The table below covers 8 crystals that contain aluminium. Its columns give the mean nearest-neighbour distance and density. None of these values was measured. They come from PET-MAD-S 1.6 calculations in UPET.

| crystal | structure | mean nearest-neighbour distance (Å) | density (g/cm³) |
|---|---|---|---|
| KAl2Ga | F-43m | 3.048 | 3.100 |
| Ti6Al5Ga | C2/m | 2.796 | 4.257 |
| AlGa3Sb2As2 | Pmm2 | 2.544 | 5.056 |
| AlIn3P4 | Cm | 2.459 | 4.229 |
| Ti4AlSbC2 | P-6m2 | 2.321 | 5.263 |
| Al2In2AsN3 | Pm | 2.035 | 5.413 |
| AlGa4BiN6 | P3m1 | 1.965 | 6.639 |
| GaAlN2 | Pmc2_1 | 1.903 | 4.751 |

Compare the mean nearest-neighbour distance with the density. On the whole, a larger mean nearest-neighbour distance comes with a lower density. Compare Ti4AlSbC2 with GaAlN2. The mean nearest-neighbour distance is 2.321 Å for Ti4AlSbC2 and 1.903 Å for GaAlN2. By the tendency, you would expect the opposite of what we find: the density of Ti4AlSbC2 is higher, 5.263 g/cm³ against 4.751 g/cm³.